### Minimum direct gap, formation energy and mean nearest-neighbour distance for a set of crystals of two elements

The minimum direct gap, formation energy and mean nearest-neighbour distance listed here for 17 crystals of two elements are calculated values (PBEsol, GPAW 26.7.0).

```
crystal  structure  minimum direct gap (eV)  formation energy (eV/atom)  mean nearest-neighbour distance (Å)
MgF2      P4_2/mnm                     6.93                      −3.525                               1.9902
HfO2      fluorite                     3.69                      −3.503                               2.1854
HfO2        rutile                     3.83                      −3.502                               2.0873
Sc2O3          R3m                     3.57                      −3.501                               2.0408
BaCl2         Pnma                     4.86                      −2.634                               3.0871
Bi2O3         Pccn                     2.25                      −1.232                               2.1225
Cs2O          R-3m                     1.49                      −1.063                               2.8204
TlBr     rock salt                     1.79                      −0.879                               3.2769
MgTe        P6_3mc                     2.38                      −0.820                               2.7863
Li3P      P6_3/mmc                     2.04                      −0.697                               2.4757
ZnS      NiAs type                     1.78                      −0.540                               2.5183
Ga3Ru     P4_2/mnm                     0.73                      −0.398                               2.4412
CuCl        P4/nmm                     0.99                      −0.389                               2.3689
GeSe2        I-42d                     1.60                      −0.229                               2.3781
Si5Ge        I-4m2                     0.50                       0.010                               2.3654
SiGe2         C2/c                     0.53                       0.012                               2.3939
Si11Ge          Cm                     0.54                       0.015                               2.3536
```

The minimum direct gap is largest for MgF2 (6.93 eV) and smallest for Si5Ge (0.50 eV). In this table, a higher formation energy usually comes with a smaller minimum direct gap. The tendency fails for Li3P compared with Cs2O. Its formation energy is higher (−0.697 eV/atom against −1.063 eV/atom), but its minimum direct gap is larger (2.04 eV against 1.49 eV).